Table of outward shift of the neighbours and maximum gap near the Fermi level for point defects in crystals that contain silicon

For 8 point defects in crystals that contain silicon, the table gives the outward shift of the neighbours and maximum gap near the Fermi level as calculated with GFN1-xTB in tblite.

<table>
<tr><th>crystal</th><th>crystal structure</th><th>defect</th><th>mean outward shift of neighbours (Å)</th><th>max. gap near the Fermi level (eV)</th></tr>
<tr><td>Si4SnC5</td><td>R3m</td><td>Sn-on-Si antisite (site 1 of 4), cell of 40 atoms</td><td>0.2</td><td>1.775</td></tr>
<tr><td>SiGe</td><td>zinc blende</td><td>Si-on-Ge antisite, cell of 32 atoms</td><td>0.0</td><td>0.319</td></tr>
<tr><td>Si2GeN4</td><td>Cc</td><td>Si-on-Ge antisite, cell of 28 atoms</td><td>-0.1</td><td>3.445</td></tr>
<tr><td>SiGe5</td><td>Cm</td><td>Si-on-Ge antisite (site 3 of 5), +1.5% biaxial strain in the (11-20) plane, cell of 24 atoms</td><td>0.0</td><td>0.245</td></tr>
<tr><td>Si5PbC6</td><td>P3m1</td><td>Pb-on-Si antisite (site 5 of 5), cell of 36 atoms</td><td>0.3</td><td>1.708</td></tr>
<tr><td>SiC</td><td>wurtzite</td><td>C vacancy, +1.5% biaxial strain in the (0001) plane, cell of 35 atoms</td><td>-0.1</td><td>1.040</td></tr>
<tr><td>Si5SnC6</td><td>P3m1</td><td>C vacancy (site 1 of 6), cell of 47 atoms</td><td>-0.2</td><td>0.481</td></tr>
<tr><td>Si4GeSnN8</td><td>R3m</td><td>N vacancy (next to 3 Si and 1 Sn), cell of 27 atoms</td><td>0.0</td><td>0.630</td></tr>
</table>

At 0.3 Å, the outward shift of the neighbours of the Pb-on-Si antisite in Si5PbC6 is the largest in the table. At -0.2 Å, that of the C vacancy in Si5SnC6 is the smallest. No clear trend connects outward shift of the neighbours with maximum gap near the Fermi level in this table.